## Calculated mean nearest-neighbour distance and maximum atomic spin moment for a set of crystals of space group Fm-3m that contain bromine

Gathered in the table are 9 crystals of space group Fm-3m that contain bromine, together with their mean nearest-neighbour distance and maximum atomic spin moment as calculated with VASP 6.6.1 using PBEsol.

```
crystal,mean nearest-neighbour distance (Å),max. spin moment of an atom (μB)
Na2OsBr6,2.7057,1.4
K2AgMoBr6,2.8277,2.4
Cs2VPbBr6,2.8904,2.6
K3MoBr6,2.8851,2.4
Cs3ErBr6,3.1131,2.7
Cs3HoBr6,3.1170,3.8
Cs2MoBr6,2.8019,1.6
K2CrAgBr6,2.7593,2.9
K2OsBr6,2.7272,1.4
```

The mean nearest-neighbour distance spans the range from 2.7057 Å for Na2OsBr6 to 3.1170 Å for Cs3HoBr6. On the whole, the mean nearest-neighbour distance and the maximum atomic spin moment rise together: where the mean nearest-neighbour distance is larger, the maximum atomic spin moment is usually larger too. A counterexample is provided by K3MoBr6, whose mean nearest-neighbour distance is larger than that of K2CrAgBr6 (2.8851 Å against 2.7593 Å) while its maximum atomic spin moment is smaller (2.4 μB against 2.9 μB).